Point defects in crystals that contain sulfur: maximum gap near the Fermi level and change in volume per atom

Below you'll find the maximum gap near the Fermi level and change in volume per atom of 18 point defects in crystals that contain sulfur. Everything was calculated in VASP at the r2SCAN level.

| crystal | crystal structure | defect | max. gap near the Fermi level (eV) | change in volume (%) |
|---|---|---|---|---|
| TiSn3Se4S4 | Cm | 12.5% P | 0.245 | 4.902 |
| CdS | rock salt | 12.5% Sb | 0.251 | 2.272 |
| GaCuHg2S4 | I-4 | 25% Ag | 0.502 | -1.610 |
| Cu2ZnSnS4 | I-42m | Lu-doped, cell of 32 atoms | 0.548 | 0.811 |
| InAg2BiS4 | Pmn2_1 | 6.25% Cl | 0.633 | -0.002 |
| CoSbS | P2_13 | N-doped, cell of 24 atoms | 0.651 | -2.597 |
| Al2Hg3S6 | R3 | Sn-doped, cell of 33 atoms | 0.675 | 1.677 |
| Cd2HgS3 | I-4m2 | P-doped, cell of 30 atoms | 0.767 | -0.039 |
| ZnHgS2 | Cm | Se-doped, cell of 36 atoms | 0.864 | 0.814 |
| K2SeS2 | Cmc2_1 | P-doped, cell of 30 atoms | 1.020 | 0.244 |
| ZnCd3Se2S2 | P3m1 | Ag-doped, cell of 32 atoms | 1.208 | 0.602 |
| Zn2SeS | P-4m2 | In-doped, cell of 32 atoms | 1.734 | 2.852 |
| ScAl2InS6 | R3 | 25% Hg | 2.070 | 3.946 |
| Sr4Te3S | Pm-3m | Ba-doped, cell of 32 atoms | 2.241 | 1.214 |
| ZnS | zinc blende | 12.5% P | 2.322 | 0.184 |
| MgS | rock salt | 6.25% As | 2.766 | 1.432 |
| Na2PS3 | C2/m | Ba-doped, cell of 36 atoms | 2.805 | 4.924 |
| ZnAlGaS4 | I-4 | B-doped, cell of 35 atoms | 3.385 | -2.932 |

If you try to line up change in volume per atom against maximum gap near the Fermi level here, no pattern really shows up. TiSn3Se4S4 with 12.5% P and Ba-doped Na2PS3 have nearly the same change in volume per atom, 4.902 % and 4.924 %, but their maximum gap near the Fermi level differs clearly: 0.245 eV against 2.805 eV. B-doped ZnAlGaS4 has the largest maximum gap near the Fermi level here, 3.385 eV. At the other end is TiSn3Se4S4 with 12.5% P, with 0.245 eV.